For 9 crystals with the rock-salt structure, the maximum zone-centre phonon frequency without LO shift and lattice parameter a were computed at the MS2 level in VASP and are listed here.

```
crystal,"max. phonon at Γ, no LO shift (cm⁻¹)",a (Å)
CaSe,174,5.9465
InAs,114,5.6491
AlAs,168,5.2370
LaTe,153,6.4275
SnSe,69,5.9732
LaP,156,6.0369
ScN,339,4.4990
VC,548,4.1421
GaAs,161,5.2725
```

As a tendency, a higher maximum zone-centre phonon frequency without LO shift went with a smaller lattice parameter a in this table. The trend did not hold for CaSe and GaAs: CaSe had the higher maximum zone-centre phonon frequency without LO shift (174 cm⁻¹, against 161 cm⁻¹ for GaAs), but its lattice parameter a, 5.9465 Å, was larger than that of GaAs, 5.2725 Å. At the top of the range for lattice parameter a was LaTe with 6.4275 Å. At the bottom was VC with 4.1421 Å.